## Table of volume per atom and density, crystals of space group R3m

The table below lists volume per atom and density for 13 crystals of space group R3m, calculated with PBE in SIESTA 5.4.2.

```
crystal,volume per atom (Å³),density (g/cm³)
Ca2ClF3,17.4,2.738
GaIn2AuSb4,33.8,6.032
AlCu3Pt,13.5,10.178
Ge2Pb5C3,24.7,8.191
Hg4Te2SeS,31.4,7.732
MgGaInO4,12.3,5.262
AlBiO3,11.4,8.246
YTaW3Mo,18.7,13.566
Si9Ge2Sn3,24.3,3.687
Ca2BrF3,18.6,3.237
SnGeSiC,19.5,4.934
Li2Ta3MnO8,11.7,7.485
SiGe,22.4,3.733
```

Volume per atom ranges from 11.4 Å³ for AlBiO3 to 33.8 Å³ for GaIn2AuSb4. There is no discernible trend of volume per atom with density among these entries. Take the mean atomic mass in u, divide by the volume per atom in Å³, and multiply by 1.6605. That gives the density in g/cm³. The density of Ge2Pb5C3 (8.191 g/cm³) is close to that of AlBiO3 (8.246 g/cm³). Their volume per atom values, 24.7 Å³ and 11.4 Å³, are not.